## Density, volume per atom and band gap of crystals that contain nitrogen

For 10 crystals that contain nitrogen, the density, volume per atom and band gap were obtained from PBE calculations in VASP and are collected in the following table. Unlike the other columns, the mean atomic mass is determined by the composition alone and was not calculated.

| crystal | mean atomic mass (u) | density (g/cm³) | volume per atom (Å³) | band gap (eV) |
|---|---|---|---|---|
| Sc6AlInN8 (P2/m) | 32.7 | 4.783 | 11.4 | 0.571 |
| Y2Al5BN8 (P3m1) | 27.2 | 3.825 | 11.8 | 1.560 |
| AlGa5P2N4 (P3m1) | 41.1 | 4.764 | 14.3 | 0.000 |
| Sc3AlGa2N6 (C2/m) | 32.1 | 5.109 | 10.4 | 1.279 |
| ScAlN2 (C2) | 25.0 | 4.111 | 10.1 | 0.934 |
| GaCu2IN2 (I-4m2) | 58.6 | 6.866 | 14.2 | 0.000 |
| Hf5Nb3N8 (P2/m) | 80.2 | 11.706 | 11.4 | 0.000 |
| Ga2In4As4PN (C222) | 78.6 | 5.329 | 24.5 | 0.000 |
| TiNbW3N5 (P3m1) | 76.2 | 12.207 | 10.4 | 0.000 |
| ZrRuN2 (R-3m) | 55.1 | 8.553 | 10.7 | 0.410 |

In most cases, the mean atomic mass is lower where the band gap is larger. An exception is found for Y2Al5BN8 and ScAlN2. The band gap of Y2Al5BN8 is larger (1.560 eV against 0.934 eV), yet its mean atomic mass is higher (27.2 u against 25.0 u). For the 5 crystals that contain aluminium, the band gap averages 0.869 eV, against 0.082 eV for all other entries.

Band gaps calculated with PBE are usually smaller than measured ones.